# Table of work function and mean nearest-neighbour distance for films that contain iron

The table holds the work function and mean nearest-neighbour distance of 12 films that contain iron. All values are my own calculations with PBEsol, run in GPAW 26.7.0.

| crystal | crystal structure | film | work function (eV) | mean nearest-neighbour distance (Å) |
|---|---|---|---|---|
| FeCo(010) | P2_1/m | 7.9 Å | 5.0 | 2.374 |
| FePd(10-10) | NiAs type | 6.9 Å | 4.9 | 2.559 |
| FeB2(100) | Pnma | 7.2 Å | 5.4 | 1.794 |
| FeNiF4(010) | Cmmm | 10.1 Å | 5.3 | 2.009 |
| Fe3Ni(111) | Cu3Au type | 4.0 Å | 5.0 | 2.469 |
| Fe5Ge3Sn2(10-10) | – | 7 Å, Sn at the surface | 4.4 | 2.433 |
| FeSi(001) | P2_13 | 6.6 Å | 4.6 | 2.290 |
| FeB(001) | Pnma | 5.9 Å | 4.8 | 1.894 |
| FeNi2Pt(110) | Pmmm | 8.4 Å | 5.2 | 2.484 |
| TiFe(110) | – | 12 Å, Fe at the surface | 4.5 | 2.478 |
| FeNiB2(010) | Pmn2_1 | 10.2 Å | 4.6 | 1.942 |
| GaFe3(110) | Fm-3m | 6.0 Å | 4.8 | 2.443 |

The largest mean nearest-neighbour distance here belongs to FePd(10-10), at 2.559 Å. At the other end is FeB2(100), with 1.794 Å. The work function and the mean nearest-neighbour distance appear unrelated here.